Calculated mean nearest-neighbour distance, work function and maximum atomic spin moment of sheets that contain vanadium

This table brings together the mean nearest-neighbour distance, work function and maximum atomic spin moment of 7 sheets that contain vanadium. The numbers come from calculations with LDA in SIESTA 5.4.2.

```
crystal          form  mean nearest-neighbour distance (Å)  work function (eV)  max. spin moment of an atom (μB)
HfVTe4   single layer                                2.740                 5.1                               1.5
VTe2         2 layers                                2.676                 5.3                               0.8
TiVTe4   single layer                                2.701                 5.0                               1.1
VSnS4    single layer                                2.386                 5.9                               0.2
VS2          4 layers                                2.315                 5.7                               0.0
HfVS4    single layer                                2.388                 5.9                               0.6
Hf2VS6   single layer                                2.424                 6.0                               0.9
```

HfVTe4 stands out with the largest maximum atomic spin moment in the table (1.5 μB), and VS2 has the smallest maximum atomic spin moment (0.0 μB). There is a general tendency for a larger maximum atomic spin moment to come with a larger mean nearest-neighbour distance, with some exceptions. An exception to this trend shows up with VTe2 and Hf2VS6. Although VTe2 has the larger mean nearest-neighbour distance of the two (2.676 Å against 2.424 Å), its maximum atomic spin moment is smaller, at 0.8 μB against 0.9 μB.